Films with (001) faces: surface energy, work function and mean nearest-neighbour distance

Below you'll find 7 films with (001) faces with their surface energy, work function and mean nearest-neighbour distance. These are calculated values. The method was PBEsol, run in the unnamed code.

| crystal | crystal structure | film | surface energy (J/m²) | work function (eV) | mean nearest-neighbour distance (Å) |
|---|---|---|---|---|---|
| Cu3Sn(001) | Pmmn | 14.3 Å | 0.996 | 4.5 | 2.579 |
| NiSi(001) | Pmmn | 14.0 Å | 2.122 | 4.6 | 2.326 |
| TiSi2(001) | Fddd | 4.2 Å | 2.075 | 4.1 | 2.466 |
| V4Pd5(001) | I4/mmm | 3.7 Å | 2.137 | 4.6 | 2.434 |
| Au2Pd(001) | I4/mmm | 12.1 Å | 1.308 | 5.3 | 2.781 |
| Ga4Ni3(001) | C2/m | 9.1 Å | 1.339 | 4.5 | 2.372 |
| NbPSe(001) | Immm | 12.4 Å | 1.169 | 4.9 | 2.507 |

Surface energy and mean nearest-neighbour distance mostly move in opposite directions. Where the surface energy is higher, the mean nearest-neighbour distance is usually smaller. Compare TiSi2(001) with Ga4Ni3(001). TiSi2(001) has the higher surface energy of the two, 2.075 J/m² against 1.339 J/m². Its mean nearest-neighbour distance is still larger, 2.466 Å against 2.372 Å. V4Pd5(001) comes out with the highest surface energy, 2.137 J/m². At the other end is Cu3Sn(001), with 0.996 J/m².